**Computed band gap, ionisation energy and electron affinity for films with (010) faces**

The table lists the band gap, ionisation energy and electron affinity of 11 films with (010) faces, calculated with PBE in SIESTA. All structures were first relaxed with PBEsol and then used for these calculations.

\begin{tabular}{lrrrrr}
\hline
crystal & crystal structure & film & band gap (eV) & ionisation energy (eV) & electron affinity (eV) \\
\hline
HfGeO4(010) & P2\_1/m & 3.9 Å & 4.67 & 7.375 & 2.70 \\
LiAsSe2(010) & Cc & 5.4 Å & 0.99 & 5.210 & 4.22 \\
TaAlO4(010) & Pbcn & 16.9 Å & 3.21 & 6.953 & 3.75 \\
BaCSNCl(010) & P2\_1/m & 4.6 Å & 4.33 & 6.410 & 2.08 \\
Zn3CdO4(010) & Cm & 6.6 Å & 1.33 & 5.934 & 4.60 \\
Li2TaNbO6(010) & Amm2 & 13.1 Å & 3.32 & 7.476 & 4.16 \\
Si2Ge3Sn(010) & Imm2 & 18.2 Å, H-capped & 0.59 & 4.102 & 3.51 \\
HfO2(010) & P2\_1/c & 7.7 Å & 2.23 & 3.501 & 1.27 \\
YTlBr4(010) & Cmmm & 15.7 Å & 2.77 & 6.279 & 3.51 \\
SiGe(010) & Imm2 & 12.9 Å, H-capped & 0.54 & 4.373 & 3.83 \\
Cd5Te4Se(010) & R3m & 4.5 Å & 2.28 & 5.312 & 3.04 \\
\hline
\end{tabular}

Ordered by band gap, the crystals fall roughly into the same order of ionisation energy. Compared with LiAsSe2(010), HfO2(010) has a larger band gap (2.23 eV against 0.99 eV) but a lower ionisation energy (3.501 eV against 5.210 eV), contrary to the trend. Among these crystals, the ionisation energy is highest for Li2TaNbO6(010) (7.476 eV) and lowest for HfO2(010) (3.501 eV).